Here we turn to 15 crystals of four elements. Their density, volume per atom, formation energy and longitudinal speed of sound, as listed in the table, come from calculations with MACE-MPA-0 performed in MACE.

```
crystal      structure  density (g/cm³)  volume per atom (Å³)  formation energy (eV/atom)  longitudinal speed of sound (km/s)
Cu2AgAuSn2        I4mm             9.83                 18.85                     -0.0207                                3.11
Zn4Cd2Te3S3         Cm             5.01                 26.68                     -0.5602                                3.75
Zn3CdSeS3         Amm2             4.46                 22.49                     -0.7138                                4.53
SrCaZn5Ni5        Cmm2             6.47                 16.00                     -0.2342                                4.55
LiGaNiCl6        P-31c             3.25                 19.77                     -1.0855                                4.65
Mg2SiSnAs4          C2             3.94                 26.11                     -0.3045                                4.75
CdCu2SnO4        P-3m1             5.85                 14.98                     -0.9637                                4.76
Ba2SnPbO6       P4/mmm             7.44                 15.55                     -2.0717                                5.18
BaSrSb4O12        P2/m             5.30                 15.74                     -2.0927                                5.22
GaBAsP             R3m             4.50                 17.21                     -0.0805                                5.84
TiNiSiGe        Pmn2_1             6.28                 13.70                     -0.4342                                5.86
SiGeSN2             Cm             3.57                 14.97                     -0.5167                                6.58
NbCrCN            P3m1             7.32                  9.70                     -0.3604                                7.49
Ca2TaAlO6       P4/mmm             5.35                 11.91                     -3.1512                                7.61
ZrTiVN3           Imm2             6.25                 10.27                     -1.4650                                7.63
```

No crystal in the table exceeds ZrTiVN3 in longitudinal speed of sound (7.63 km/s), and none falls below Cu2AgAuSn2 (3.11 km/s). Where the volume per atom is larger, the longitudinal speed of sound is usually lower. Counter to this trend, the volume per atom of Mg2SiSnAs4 (26.11 Å³) is larger than that of Cu2AgAuSn2 (18.85 Å³), and yet the longitudinal speed of sound of Mg2SiSnAs4 (4.75 km/s) is higher than that of Cu2AgAuSn2 (3.11 km/s). Consider CdCu2SnO4 and SiGeSN2. Their volume per atom is practically the same, 14.98 Å³ against 14.97 Å³, but their longitudinal speed of sound is not, at 4.76 km/s against 6.58 km/s.